Below are calculated values of the distance to the site's neighbours and substitution energy for 13 tantalum-doped crystals, obtained with PET-OMat-S+D3(BJ) in UPET 0.3.1.

```
crystal,crystal structure,defect,mean distance to neighbours (Å),substitution energy (eV)
Ba3Nb2O8,R-3m,"Ta-doped, cell of 26 atoms",1.86,-0.9
Hf3TiO8,I-42m,"Ta-doped, cell of 24 atoms",1.94,2.9
ZrHf3O8,Amm2,"Ta-doped, cell of 24 atoms",1.97,3.4
ZrTiO4,I-4m2,"Ta-doped, −1% biaxial strain in the (001) plane, cell of 30 atoms",1.99,0.5
CaF2,fluorite,"Ta-doped, cell of 24 atoms",2.29,8.9
WMoS4,P-6m2,"Ta-doped, cell of 24 atoms",2.43,-0.8
W4SeS7,P3m1,"Ta-doped, cell of 48 atoms",2.43,-0.8
Mo4Se3S5,P3m1,"Ta-doped, cell of 36 atoms",2.44,-0.6
WSeS,P3m1,"Ta-doped, cell of 36 atoms",2.45,-1.0
TiSn2S6,P-3m1,"Ta-doped, cell of 36 atoms",2.48,0.7
WMoSe4,P-6m2,"Ta-doped, cell of 24 atoms",2.56,-0.9
Mo4TeSe3S4,P3m1,"Ta-doped, cell of 36 atoms",2.59,-0.3
ZrSe2,CdI2 type,"Ta-doped, cell of 27 atoms",2.61,1.8
```

We see no clear connection between the distance to the site's neighbours and the substitution energy among these crystals. Averaged over the 6 crystals that contain sulfur, the substitution energy is -0.5 eV, whereas the remaining crystals average 2.2 eV. Of all the crystals listed, Ta-doped CaF2 has the highest substitution energy (8.9 eV) and Ta-doped WSeS the lowest (-1.0 eV). Defect energies are given for neutral defects, with the pure elements as the source and sink of atoms.